# Crystals of space group Amm2: minimum direct gap and effective electron mass

Below are minimum direct gap and effective electron mass of 13 crystals of space group Amm2, all computed with r2SCAN in VASP. The geometries come from an earlier relaxation with PBE.

```
crystal      minimum direct gap (eV)  electron mass (mₑ)
Sr2ZrHfO6                       4.43                0.60
KZr2AlO6                        3.91                0.63
Ta3SbO10                        3.62                1.11
HfGeO3                          3.37                0.56
Ta3NbO10                        3.10                0.91
Zr3GeO8                         3.08                0.76
Zn3CdS4                         2.09                0.18
NbPb2SbO6                       1.80                0.82
Al4AsP3                         1.80                0.31
Mg2Cd2Te3Se                     1.62                0.16
Zn3CdSe4                        1.36                0.11
Zn3CdTe4                        1.34                0.10
Zn3CdO4                         0.63                0.12
```

Effective electron mass ranges from 0.10 mₑ for Zn3CdTe4 to 1.11 mₑ for Ta3SbO10. By and large, the crystals with the larger minimum direct gap are also those with the larger effective electron mass.

Against this tendency, the minimum direct gap of Sr2ZrHfO6 exceeds that of Ta3NbO10 (4.43 eV against 3.10 eV), while its effective electron mass is smaller: 0.60 mₑ against 0.91 mₑ. In the series Zn3CdO4 0.12 mₑ, Zn3CdS4 0.18 mₑ, Zn3CdSe4 0.11 mₑ, Zn3CdTe4 0.10 mₑ, one element moves down its group, but the effective electron mass neither rises nor falls all the way. The 5 crystals that contain cadmium have a mean effective electron mass of 0.13 mₑ. The others average 0.71 mₑ. Whether each of these crystals can be made is not shown by such calculations, and some are known only on paper.